## Effective hole mass and minimum direct gap of crystals that contain thallium

For 8 crystals that contain thallium, the effective hole mass and minimum direct gap were calculated with r2SCAN using VASP, and the results are collected in the table below. Structural relaxation was done beforehand, with PBE. No calculation was needed for the mean atomic mass, which is obtained from the formula.

| crystal | structure | mean atomic mass (u) | hole mass (mₑ) | minimum direct gap (eV) |
|---|---|---|---|---|
| LuTlSeS | R3m | 122.60 | 0.319 | 2.706 |
| GaInTl2Se4 | I-42m | 113.65 | 0.630 | 1.037 |
| Tl2BrCl | P4/mmm | 131.03 | 0.464 | 2.491 |
| AlTlH4 | C2/c | 39.23 | 0.526 | 1.865 |
| YTlSeS | R3m | 101.08 | 0.327 | 2.744 |
| AlTlH4 | P4/mmm | 39.23 | 0.402 | 3.371 |
| LaTlSeS | R3m | 113.58 | 0.416 | 2.823 |
| LaLuTl2S4 | C2/m | 106.36 | 0.418 | 2.038 |

If the crystals are compared in pairs, the one with the larger minimum direct gap usually has the smaller effective hole mass. AlTlH4 (P4/mmm) and LuTlSeS go against this tendency. The minimum direct gap is larger for AlTlH4 (P4/mmm) (3.371 eV) than for LuTlSeS (2.706 eV), whereas the effective hole mass of AlTlH4 (P4/mmm), 0.402 mₑ, is larger than that of LuTlSeS, 0.319 mₑ. The largest effective hole mass here is that of GaInTl2Se4, 0.630 mₑ, and the smallest is found for LuTlSeS, 0.319 mₑ.